Below we give the formation energy and volume per atom for 17 crystals that contain lanthanum, as calculated with SevenNet-0 in SevenNet.

| crystal | formation energy (eV/atom) | volume per atom (Å³) |
|---|---|---|
| SrLaCu10 (P6/mmm) | -0.125 | 15.888 |
| LaLuAl2O6 (R32) | -3.316 | 10.645 |
| LaTaPb2O6 (Pmm2) | -2.300 | 18.069 |
| LaYTa2O8 (Cm) | -3.210 | 16.272 |
| NaLaZrHfO6 (F-43m) | -3.121 | 14.158 |
| NaLaZr2O6 (Fm-3m) | -3.024 | 14.456 |
| LaCuSeO (P4/nmm) | -2.047 | 18.356 |
| KLaTiO4 (P4/nmm) | -3.042 | 14.576 |
| LaNi2B2C (I4/mmm) | -0.478 | 11.793 |
| La2ScTiO6 (R-3) | -3.380 | 12.951 |
| LaF3 (Pnma) | -4.141 | 14.660 |
| KLaTiNbO6 (F-43m) | -2.860 | 12.818 |
| LaLu2YO6 (R32) | -3.524 | 14.494 |
| La2ScAl3O9 (Cmmm) | -3.189 | 10.631 |
| La2BiN (P4/nmm) | -1.290 | 28.089 |
| LaOF (R-3m) | -3.885 | 16.173 |
| LaDyAl2O6 (R32) | -3.332 | 10.774 |

Of all entries, SrLaCu10 shows the highest formation energy, at -0.125 eV/atom, while LaF3 shows the lowest formation energy, at -4.141 eV/atom. The entries do not reveal a consistent dependence of the formation energy on the volume per atom. For the 13 entries that contain oxygen, the average formation energy comes to -3.095 eV/atom, while the remaining entries average -1.508 eV/atom. Calculations of this kind leave open whether each of these crystals can be synthesised. Some of them exist only as computed structures.